The Fermi velocity and density of states near the Fermi level of crystals that contain cobalt

We calculated the Fermi velocity and density of states near the Fermi level for 10 crystals that contain cobalt with PBEsol in Elk 10.4.9, and the results are listed below. Keep in mind that the structures were first relaxed with PBE, and only then were the values calculated with another method. You do not need a calculation for the mean atomic mass: it comes straight from the formula.

```
crystal               mean atomic mass (u)  mean Fermi velocity (×10⁵ m/s)  DOS within 0.2 eV of the Fermi level (states/eV per atom)
CoSi2 (fluorite)                      38.4                           7.354                                                        0.4
Al2CoPt (Heusler)                     77.0                           5.431                                                        0.4
AlCo (CsCl type)                      43.0                           3.086                                                        0.4
Al2CoCu (Heusler)                     44.1                           5.431                                                        0.5
CoRuSi2 (P4mm)                        54.0                           2.663                                                        0.6
GaCo (CsCl type)                      64.3                           2.647                                                        0.6
CoSi (CsCl type)                      43.5                           2.491                                                        0.9
NbCo3 (Cu3Au type)                    67.4                           2.487                                                        1.1
TiVCo2 (Pmm2)                         54.2                           2.337                                                        1.2
Co2Si (antifluorite)                  48.7                           2.963                                                        1.4
```

As a general tendency, the density of states near the Fermi level is lower where the Fermi velocity is higher. Here is one case that does not fit: the Fermi velocity is 2.963 ×10⁵ m/s for Co2Si and 2.491 ×10⁵ m/s for CoSi, while the density of states near the Fermi level is 1.4 states/eV per atom for Co2Si and 0.9 states/eV per atom for CoSi, so Co2Si has the higher density of states near the Fermi level of the two.